Band gap and mean nearest-neighbour distance of crystals of space group Cm that contain fluorine

For 9 crystals of space group Cm that contain fluorine, we calculated the band gap and mean nearest-neighbour distance with PBEsol in VASP 6.6.1, and the results are gathered in the table below. Unlike the other columns, the mean atomic mass needs no calculation of the crystal. The formula fixes it. As a rule, band gaps from PBEsol come out smaller than those found by measurement.

```
crystal      band gap (eV)  mean atomic mass (u)  mean nearest-neighbour distance (Å)
GaInH6N2F6             4.8                  20.8                               1.4744
CrMoN3F3               0.0                  30.9                               1.7662
Ga4N3F3                0.6                  37.8                               1.9333
LiAgF2                 0.9                  38.2                               2.0481
MoTeN3F3               1.0                  40.3                               1.6743
Ga4P3F3                1.9                  42.9                               2.0875
WMoN3F3                0.0                  47.4                               1.8544
CaHf2ZnO4F4            4.0                  50.2                               2.0989
Ga4As3F3               0.8                  56.1                               2.1243
```

The largest mean nearest-neighbour distance in the table belongs to Ga4As3F3 (2.1243 Å). The smallest mean nearest-neighbour distance belongs to GaInH6N2F6 (1.4744 Å). There is a general tendency for the mean nearest-neighbour distance to be larger in crystals whose mean atomic mass is higher. Compare MoTeN3F3 with Ga4N3F3. Although the mean atomic mass of MoTeN3F3 (40.3 u) is higher than that of Ga4N3F3 (37.8 u), the mean nearest-neighbour distance of MoTeN3F3 (1.6743 Å) is smaller than that of Ga4N3F3 (1.9333 Å). The series Ga4N3F3 1.9333 Å, Ga4P3F3 2.0875 Å, Ga4As3F3 2.1243 Å changes only one element, taken from successive rows of one group. The mean nearest-neighbour distance grows at every step.